Chlorine-doped crystals: substitution energy and change in volume per atom

Below are substitution energy and change in volume per atom of 11 chlorine-doped crystals, all computed with MACE-MPA-0 in MACE.

```
crystal     crystal structure                      defect  substitution energy (eV)  change in volume (%)
In2Cu2SeS3                 C2  Cl-doped, cell of 32 atoms                       0.2                  1.68
Pb3SeS2                I4/mmm  Cl-doped, cell of 30 atoms                      -0.6                  0.27
OsS2                     Pa-3  Cl-doped, cell of 48 atoms                       1.0                  0.32
LiFeP                  P4/nmm  Cl-doped, cell of 24 atoms                       1.5                  0.85
Ti5Se4                   I4/m  Cl-doped, cell of 27 atoms                       0.9                 -0.62
GaAs                 wurtzite  Cl-doped, cell of 48 atoms                       0.1                  0.15
La2Si2O7               P2_1/m  Cl-doped, cell of 44 atoms                       3.4                  2.52
AlGaO3                     R3  Cl-doped, cell of 40 atoms                       3.4                  3.57
ZnS                    P6_3mc  Cl-doped, cell of 48 atoms                       0.1                  0.24
Zn3Al2S6                   R3  Cl-doped, cell of 33 atoms                       0.0                  0.12
Hf4CN2                  I-4m2  Cl-doped, cell of 35 atoms                       3.7                  2.89
```

The change in volume per atom is largest for Cl-doped AlGaO3, at 3.57 %, and smallest for Cl-doped Ti5Se4, at -0.62 %. Crystals with a higher substitution energy mostly have a larger change in volume per atom as well. Cl-doped Ti5Se4 and Cl-doped Pb3SeS2 break the pattern. The substitution energy of Cl-doped Ti5Se4 is higher (0.9 eV against -0.6 eV), but its change in volume per atom is smaller (-0.62 % against 0.27 %). A further exception is Cl-doped OsS2 against Cl-doped In2Cu2SeS3: its substitution energy is higher (1.0 eV against 0.2 eV), but its change in volume per atom is smaller (0.32 % against 1.68 %).

The energies given are for neutral defects and for atoms exchanged with the pure elements.